**A survey of formation energy, density and lattice parameter c in crystals of space group I4mm that contain chlorine**

The table below lists the formation energy, density and lattice parameter c of 7 crystals of space group I4mm that contain chlorine, all calculated with PBE in GPAW 26.7.0.

\begin{tabular}{lrrr}
\hline
crystal & formation energy (eV/atom) & density (g/cm³) & c (Å) \\
\hline
Ba3CaCl4F4 & -3.23 & 4.0 & 14.6195 \\
K2WBrCl5 & -1.31 & 3.4 & 10.1735 \\
Cs2SnICl5 & -1.49 & 3.4 & 10.6433 \\
K2WBr5Cl & -1.14 & 4.0 & 10.2752 \\
K2ReICl5 & -1.22 & 3.4 & 10.4783 \\
K2OsBrCl5 & -1.17 & 3.4 & 10.1580 \\
BaCa3Cl4F4 & -3.16 & 3.4 & 14.1604 \\
\hline
\end{tabular}

In this set, no crystal exceeds Ba3CaCl4F4 in lattice parameter c (14.6195 Å), and none falls below K2OsBrCl5 (10.1580 Å). The lattice parameter c and the formation energy broadly run against each other: where the lattice parameter c is larger, the formation energy is usually lower. The tendency breaks down for K2WBr5Cl and K2WBrCl5: K2WBr5Cl has the larger lattice parameter c of the two (10.2752 Å against 10.1735 Å), yet its formation energy (-1.14 eV/atom) is higher than that of K2WBrCl5 (-1.31 eV/atom). The 4 crystals that contain potassium have a mean lattice parameter c of 10.2713 Å, the others one of 13.1411 Å.

As a rule, PBE slightly overestimates volumes, which makes the calculated densities slightly too low.